### Computed Fermi velocity and density of states near the Fermi level, crystals of space group R-3m that contain indium

Calculated Fermi velocity and density of states near the Fermi level for 8 crystals of space group R-3m that contain indium are tabulated here. Method: PBEsol, program: FLEUR. Structures were relaxed beforehand with PBE.

| crystal | mean Fermi velocity (×10⁵ m/s) | DOS within 0.2 eV of the Fermi level (states/eV per atom) |
|---|---|---|
| In2SbAs | 7.9 | 0.54 |
| In2SbN | 6.9 | 0.43 |
| In2TeC | 7.9 | 0.35 |
| In2SbP | 7.9 | 0.49 |
| In | 11.7 | 0.50 |
| GaInAs2 | 7.6 | 0.57 |
| In2TeS | 7.0 | 0.51 |
| InHg | 11.9 | 0.44 |

- The density of states near the Fermi level is highest for GaInAs2 and lowest for In2TeC, at 0.57 states/eV per atom and 0.35 states/eV per atom.
- In this set, the density of states near the Fermi level does not follow the Fermi velocity in any clear way.
- Along In2SbN 0.43 states/eV per atom, In2SbP 0.49 states/eV per atom, In2SbAs 0.54 states/eV per atom, one element moves down its group and the density of states near the Fermi level rises at each step.